**Crystals that contain nickel and their calculated maximum atomic spin moment, density of states near the Fermi level and degree of spin polarisation near the Fermi level**

We calculated the maximum atomic spin moment, density of states near the Fermi level and degree of spin polarisation near the Fermi level of 10 crystals that contain nickel with r2SCAN, using GPAW, and the results are collected in the following table.

| crystal | structure | max. spin moment of an atom (μB) | DOS within 0.2 eV of the Fermi level (states/eV per atom) | degree of spin polarisation (%) |
|---|---|---|---|---|
| MnGaNi2 | Heusler | 3.635 | 0.7 | 50.2 |
| MnNi3 | P-6m2 | 3.541 | 0.9 | 65.6 |
| FeNiPt2 | P3m1 | 3.096 | 0.9 | 59.2 |
| Fe9Ni | P-6m2 | 2.809 | 1.0 | 74.3 |
| Co5Ni4 | I4/mmm | 1.973 | 0.9 | 70.9 |
| InCoNiCu | F-43m | 1.767 | 0.6 | 44.4 |
| CoNi2Pt3Si3 | I-4m2 | 1.326 | 0.7 | 17.6 |
| NiBiO3 | Imma | 1.021 | 0.2 | 83.7 |
| Ni2PbO3 | Cmmm | 0.576 | 0.4 | 33.0 |
| SrNi2O3 | Cmmm | 0.387 | 0.4 | 40.9 |

The density of states near the Fermi level is highest for Fe9Ni (1.0 states/eV per atom) and lowest for NiBiO3 (0.2 states/eV per atom). In general, a higher density of states near the Fermi level is accompanied by a larger maximum atomic spin moment. One departure from the trend involves Fe9Ni and MnGaNi2: Fe9Ni has the higher density of states near the Fermi level of the two (1.0 states/eV per atom versus 0.7 states/eV per atom) but the smaller maximum atomic spin moment (2.809 μB versus 3.635 μB). The mean density of states near the Fermi level is 0.3 states/eV per atom for the 3 crystals that contain oxygen and 0.8 states/eV per atom for the rest of the set.